## Table of shortest interatomic distance and c/a ratio for crystals of two elements

Calculated values (r2SCAN, the unnamed code) of the shortest interatomic distance and c/a ratio for 12 crystals of two elements follow.

| crystal | structure | shortest distance (Å) | c/a |
|---|---|---|---|
| SbAs | NiAs type | 2.918 | 1.85 |
| PbS | P6_3/mmc | 2.888 | 1.20 |
| Mg3Sb2 | P-3m1 | 2.820 | 1.59 |
| CoSn | P6/mmm | 2.583 | 0.80 |
| WSi2 | I4/mmm | 2.577 | 2.43 |
| MoSi2 | P6_222 | 2.550 | 1.44 |
| CdS | wurtzite | 2.544 | 1.62 |
| Fe2Si | P-3m1 | 2.352 | 1.24 |
| InN | wurtzite | 2.161 | 1.61 |
| Mo2N | I4_1/amd | 2.089 | 1.86 |
| HfO2 | P4_2/nmc | 2.059 | 1.46 |
| BeO | wurtzite | 1.643 | 1.62 |

In this table, c/a ratio and shortest interatomic distance show no clear relation. The largest c/a ratio in the table belongs to WSi2 (2.43), the smallest to CoSn (0.80).